The following table lists 9 crystals of space group Cm that contain germanium together with their formation energy and mean nearest-neighbour distance, values that were obtained from PET-OMat-S calculations carried out in UPET. The mean atomic mass listed in the table is not a result of the calculations but follows directly from the chemical formula.

\begin{tabular}{lrrr}
\hline
crystal & formation energy (eV/atom) & mean nearest-neighbour distance (Å) & mean atomic mass (u) \\
\hline
Si8Ge5C3 & 0.29 & 2.14 & 38.99 \\
SiGe2PbS5 & -0.28 & 2.37 & 60.09 \\
Si3Ge13 & 0.01 & 2.46 & 64.28 \\
SiGe7 & 0.01 & 2.46 & 67.06 \\
Si5GeSn2 & 0.13 & 2.46 & 56.31 \\
Si3Ge8Pb3 & 0.18 & 2.51 & 91.92 \\
SiGe2Sn3 & 0.08 & 2.57 & 88.25 \\
SiGe3Sn4 & 0.08 & 2.58 & 90.10 \\
W3Si4Ge2 & -0.17 & 2.62 & 89.90 \\
\hline
\end{tabular}

On the whole, crystals with a larger mean nearest-neighbour distance also tend to have a higher mean atomic mass, although the tendency is not without exceptions. The comparison between W3Si4Ge2 and Si3Ge8Pb3 does not fit this picture. The mean nearest-neighbour distance of W3Si4Ge2 is 2.62 Å, larger than the 2.51 Å of Si3Ge8Pb3, but the mean atomic mass of W3Si4Ge2 is lower, at 89.90 u compared with 91.92 u. Of all the crystals listed, W3Si4Ge2 shows the largest mean nearest-neighbour distance (2.62 Å), while the smallest mean nearest-neighbour distance belongs to Si8Ge5C3 (2.14 Å).